We report here the work function and density of states near the Fermi level of 9 films with (100) faces, as calculated at the PBEsol level in CP2K. Prior to these calculations, all structures were relaxed with r2SCAN.

| crystal | crystal structure | film | work function (eV) | DOS within 0.2 eV of the Fermi level (states/eV per atom) |
|---|---|---|---|---|
| TaNbSe8(100) | P422 | 5.9 Å | 4.31 | 0.36 |
| LuNi2B2C(100) | I4/mmm | 5.1 Å | 4.16 | 0.54 |
| TiRuO4(100) | P-42_1m | 9.3 Å | 6.29 | 0.66 |
| CoPtSiGe(100) | Pmn2_1 | 7.0 Å | 4.82 | 0.67 |
| Nb2Mo3(100) | C2/m | 12.9 Å | 3.84 | 0.68 |
| TaMoO4(100) | Cmmm | 3.5 Å | 6.21 | 0.74 |
| Y2Ni2Ge(100) | Immm | 6.1 Å | 3.58 | 0.80 |
| Ti2NiIrSi2(100) | Pmn2_1 | 7.4 Å | 4.60 | 0.82 |
| RuRe3(100) | Imm2 | 5.5 Å | 4.89 | 0.95 |

For the crystals in the table, the work function and the density of states near the Fermi level appear to be unrelated.